## Table of minimum direct gaps for crystals that contain nitrogen

This page collects the calculated minimum direct gaps of 7 crystals that contain nitrogen, obtained with PBE in FLEUR. Before these calculations, the crystal structures had been relaxed with LDA. Mean atomic masses come from the formulas, not from the calculations.

| crystal | structure | mean atomic mass (u) | minimum direct gap (eV) |
|---|---|---|---|
| SrHfN2 | R-3m | 73.53 | 0.8 |
| SrZrN2 | R-3m | 51.71 | 0.7 |
| Zr2SN2 | P6_3/mmc | 48.50 | 1.6 |
| InAlN2 | R3m | 42.45 | 1.0 |
| Ga3AlN4 | Cm | 36.52 | 2.6 |
| YScAlN3 | P3m1 | 33.81 | 1.4 |
| ScAl4GaN6 | P3m1 | 25.55 | 3.1 |

Minimum direct gap and mean atomic mass mostly run opposite: a larger minimum direct gap usually comes with a lower mean atomic mass. Not all crystals follow this. SrHfN2 has a larger minimum direct gap than SrZrN2 (0.8 eV against 0.7 eV) but a higher mean atomic mass (73.53 u against 51.71 u). Averaged over the 4 crystals that contain aluminium, the minimum direct gap is 2.0 eV. For the others it is 1.0 eV.